**Formation energy and volume per atom of crystals of space group P1**

We calculated formation energy and volume per atom for 14 crystals of space group P1 with SevenNet-l3i5, running SevenNet 0.13.0. The values follow. The mean atomic mass is not a calculated result but follows from the formula.

```
crystal	formation energy (eV/atom)	volume per atom (Å³)	mean atomic mass (u)
Sc2TaNbO8	-3.061	11.36	41.0
Zr3HfSe8	-1.222	23.40	90.3
ZrTiSi2N4O2	-1.756	14.93	28.3
Mg2Zn2Si4P5N3	-0.498	16.25	30.5
Zr3HfO8	-3.399	12.10	48.3
YAl6InO12	-2.812	11.12	27.9
Y2Sc6AlGaN10	-1.562	11.85	34.2
Zr3HfS8	-1.459	20.24	59.1
YSc2In2N5	-0.993	12.85	47.8
CsAlSiO4	-2.745	16.94	36.0
MgZnSi2P3N	-0.432	17.63	31.6
LuYAl6O12	-3.065	11.22	30.9
Si16Ge3C	0.068	19.81	34.0
AlGa3In2Sb3As3	-0.220	28.73	88.0
```

Crystals with a higher formation energy mostly have a larger volume per atom as well. Mg2Zn2Si4P5N3 and Zr3HfS8 go against this tendency. The formation energy of Mg2Zn2Si4P5N3 is -0.498 eV/atom and that of Zr3HfS8 is -1.459 eV/atom, but the volume per atom of Mg2Zn2Si4P5N3, 16.25 Å³, is smaller than that of Zr3HfS8, 20.24 Å³. YAl6InO12 and Zr3HfO8 are also an exception: YAl6InO12 has the higher formation energy (-2.812 eV/atom against -3.399 eV/atom), yet its volume per atom is smaller (11.12 Å³ against 12.10 Å³). Of all entries, Si16Ge3C has the highest formation energy (0.068 eV/atom) and Zr3HfO8 the lowest (-3.399 eV/atom). Mean formation energy: -2.806 eV/atom for the 6 crystals that contain oxygen, -0.790 eV/atom for the others.